Results for crystals that contain tantalum: basal-plane Drude plasma energy and density

The table below gives the basal-plane Drude plasma energy and density of 10 crystals that contain tantalum. All values were calculated with r2SCAN in the unnamed code.

```
crystal    structure  basal-plane Drude plasma energy (eV)  density (g/cm³)
ScTa5          P-62m                                   2.5            13.72
TiTaN         P4/nmm                                   4.1            10.67
TiTaNbRu3       P4mm                                   4.7            11.27
TiTa2CN2       P-6m2                                   4.9            11.66
TiTaRhRu        P4mm                                   5.1            11.89
TaWSi           P3m1                                   5.3            13.14
TaSiC2         P-6m2                                   6.2             8.21
Ti2Ta3        I4/mmm                                   6.5            12.05
TaNbAg2       P4/mmm                                   7.6            11.75
TaP2          P6/mmm                                   9.2             9.22
```

No crystal in the table exceeds the basal-plane Drude plasma energy of TaP2, which is 9.2 eV, and none falls below that of ScTa5, which is 2.5 eV. For this set of crystals, the basal-plane Drude plasma energy and the density appear to vary independently of each other.